### Comparing density and lattice parameter a in crystals of space group P6/mmm that contain aluminium

The table below collects the density and lattice parameter a for 6 crystals of space group P6/mmm that contain aluminium, computed with r2SCAN+SOC in the unnamed code.

\begin{tabular}{lrr}
\hline
crystal & density (g/cm³) & a (Å) \\
\hline
Nb4Al3 & 6.404 & 5.18 \\
Ti4Al3 & 3.997 & 5.15 \\
Ta4Al3 & 11.537 & 5.11 \\
Al3Mo4 & 7.419 & 5.00 \\
LaTiAl4 & 4.053 & 4.46 \\
Al2Mo & 5.546 & 4.39 \\
\hline
\end{tabular}

If we look down the lattice parameter a column, Nb4Al3 has the largest lattice parameter a, 5.18 Å, while Al2Mo has the smallest lattice parameter a, 4.39 Å. There is no obvious connection in this table between the density of a crystal and its lattice parameter a.